Summary of density, volume per atom and minimum direct gap in crystals that contain aluminium

The table lists density, volume per atom and minimum direct gap for 6 crystals that contain aluminium, calculated with revPBE+D3 in GPAW. The mean atomic mass is taken from the formula rather than computed.

| crystal | structure | density (g/cm³) | volume per atom (Å³) | mean atomic mass (u) | minimum direct gap (eV) |
|---|---|---|---|---|---|
| GaAlN2 | Pmc2_1 | 4.61 | 11.2 | 31.2 | 2.873 |
| GaAlAs2 | Pmc2_1 | 4.39 | 23.3 | 61.6 | 1.036 |
| AlInAsP | R3m | 4.24 | 24.3 | 61.9 | 0.834 |
| AlAs | wurtzite | 3.66 | 23.1 | 51.0 | 1.828 |
| AlN | wurtzite | 3.23 | 10.5 | 20.5 | 4.190 |
| GaAlP2 | Pmc2_1 | 3.17 | 20.7 | 39.7 | 1.709 |

- With 4.190 eV, AlN tops the table in minimum direct gap. At the bottom is AlInAsP, with 0.834 eV.
- A higher mean atomic mass mostly goes with a smaller minimum direct gap.
- One case against the tendency is AlAs versus GaAlP2: mean atomic mass 51.0 u against 39.7 u, but minimum direct gap 1.828 eV against 1.709 eV, so the minimum direct gap of AlAs is larger.
- Down the group, the minimum direct gap falls at each step: GaAlN2 2.873 eV, GaAlP2 1.709 eV, GaAlAs2 1.036 eV.